## Computed minimum optical phonon frequency and elastic constant C13 for a set of crystals of space group P-6m2

The following values of minimum optical phonon frequency and elastic constant C13 for 10 crystals of space group P-6m2 are calculated, not measured. The calculations used PBEsol as implemented in VASP.

| crystal | min. optical phonon at Γ (cm⁻¹) | C13 (GPa) |
|---|---|---|
| ZrMoC2 | 185.74 | 163.1 |
| WMo3N4 | 112.87 | 228.7 |
| Pt3Ru3W2 | 94.60 | 214.2 |
| TiNbAlC | 89.93 | 95.5 |
| LaLuO3 | 83.31 | 53.1 |
| KTiPBr2 | 73.50 | 18.0 |
| ZrTaAlC | 65.76 | 105.3 |
| Sc2InCuO4 | 44.09 | 79.4 |
| Mg3ZnSe4 | -45.51 | 32.8 |
| CsCdCO3F | -293.98 | 45.0 |

Crystals with a higher minimum optical phonon frequency generally have a higher elastic constant C13 as well, though not without exception. LaLuO3 and ZrTaAlC run against this trend. The minimum optical phonon frequency of LaLuO3 is higher (83.31 cm⁻¹ versus 65.76 cm⁻¹), while its elastic constant C13 is lower (53.1 GPa versus 105.3 GPa). The 3 crystals that contain oxygen have a mean minimum optical phonon frequency of -55.53 cm⁻¹. For the remainder the mean is 82.41 cm⁻¹. A negative value in this table denotes an imaginary frequency, which indicates that the structure is not stable in this form.